Calculated band gaps for crystals of space group I-4 that contain selenium

This entry holds the band gaps of 11 crystals of space group I-4 that contain selenium, as calculated with HSE06 in VASP. Before these calculations, all structures were relaxed with r2SCAN. Unlike the other columns, the mean atomic mass is taken from the formula rather than calculated.

| crystal | mean atomic mass (u) | band gap (eV) |
|---|---|---|
| LiGaSiSe4 | 60.1 | 3.7 |
| Zn4BeSe5 | 66.5 | 2.9 |
| GaAgSiSe4 | 74.5 | 2.7 |
| GaCuSiSe4 | 68.2 | 2.7 |
| GaAuSiSe4 | 87.2 | 2.1 |
| BeCd4Se5 | 85.4 | 2.0 |
| InCuGeSe4 | 81.0 | 1.7 |
| Cd5Te4Se | 115.1 | 1.4 |
| ZnCu2GeSe4 | 72.6 | 1.1 |
| BeAg2PbSe4 | 93.5 | 0.6 |
| CdCu2SnSe4 | 84.3 | 0.6 |

For the 4 entries that contain silicon, the mean band gap is 2.8 eV. The remaining entries give 1.5 eV. There is a tendency for the mean atomic mass to go down as the band gap goes up, with some exceptions. For GaAuSiSe4 and ZnCu2GeSe4 the order is different: GaAuSiSe4 has the larger band gap (2.1 eV versus 1.1 eV), while its mean atomic mass (87.2 u) is higher than that of ZnCu2GeSe4 (72.6 u).